CP2K calculations with PBEsol give the work function and density of states near the Fermi level of the 12 films that contain carbon listed here. All crystal structures had been relaxed with PBE prior to these calculations.

| crystal | crystal structure | film | work function (eV) | DOS within 0.2 eV of the Fermi level (states/eV per atom) |
|---|---|---|---|---|
| VWCN(11-20) | R3m | 7.6 Å | 4.4 | 0.606 |
| Hf3CN2(10-10) | P-3m1 | 8.4 Å | 4.1 | 0.343 |
| TiNbInC(11-20) | P-6m2 | 6.3 Å | 3.7 | 0.614 |
| Nb2AlC(10-10) | P6_3/mmc | 13.5 Å | 4.1 | 0.538 |
| HfVWC3(11-20) | P3m1 | 6.3 Å | 4.1 | 0.558 |
| Hf4C3N(11-20) | R-3m | 6.6 Å | 3.4 | 0.329 |
| Ti2CN(10-10) | R-3m | 3.5 Å | 3.4 | 0.380 |
| Nb2TeC(100) | Imm2 | 6.4 Å | 3.8 | 0.544 |
| Ta2C(10-10) | CdI2 type | 13.5 Å | 3.7 | 0.652 |
| Zr2TiC3(001) | Immm | 14.6 Å | 3.3 | 0.279 |
| Ti3CN2(10-10) | P-3m1 | 5.2 Å | 3.9 | 0.498 |
| Nb2C(10-10) | CdI2 type | 13.6 Å | 3.2 | 0.657 |

Extremes of work function: VWCN(11-20) at 4.4 eV and Nb2C(10-10) at 3.2 eV. Sorting by density of states near the Fermi level reveals no consistent pattern in the work function.